# Formation energy, density and mean nearest-neighbour distance of crystals that contain tin

Table 1 gives calculated values of formation energy, density and mean nearest-neighbour distance for 13 crystals that contain tin. The calculations used PBE+D3(BJ) and were run in VASP 6.6.1.

| crystal | structure | formation energy (eV/atom) | density (g/cm³) | mean nearest-neighbour distance (Å) |
|---|---|---|---|---|
| Ge2SnPb3P6 | P31m | 0.13 | 5.324 | 2.45 |
| SnS2 | Imma | -0.35 | 4.359 | 2.52 |
| NbSnSe3S | Pm | -0.59 | 5.649 | 2.57 |
| Sn3Se5S | R3 | -0.39 | 5.760 | 2.67 |
| NaSn2 | Fmmm | -0.16 | 5.423 | 3.14 |
| MoSnS4 | Cm | -0.45 | 4.836 | 2.44 |
| AuSn3 | Fm-3m | -0.01 | 9.592 | 3.14 |
| GeSnBi4Se8 | Cm | -0.37 | 7.196 | 2.83 |
| Mg4SiSnO8 | F-43m | -2.60 | 4.219 | 1.88 |
| MgSn5O6 | Cm | -1.52 | 5.729 | 2.13 |
| SnTe2 | P6_3mc | -0.14 | 6.795 | 3.00 |
| ZrSnSe2S2 | Cm | -0.91 | 5.006 | 2.61 |
| PtSn2Se6 | P-3m1 | -0.37 | 7.115 | 2.66 |

The data show a tendency for the density and the mean nearest-neighbour distance to move together. A crystal with a higher density mostly has a larger mean nearest-neighbour distance. PtSn2Se6 runs against this tendency when compared with NaSn2. Its density is higher, with 7.115 g/cm³ as opposed to 5.423 g/cm³. Its mean nearest-neighbour distance, however, is smaller, with 2.66 Å as opposed to 3.14 Å. A similar density does not imply a similar mean nearest-neighbour distance. Ge2SnPb3P6 and NaSn2 have densities of 5.324 g/cm³ and 5.423 g/cm³ but mean nearest-neighbour distances of 2.45 Å and 3.14 Å.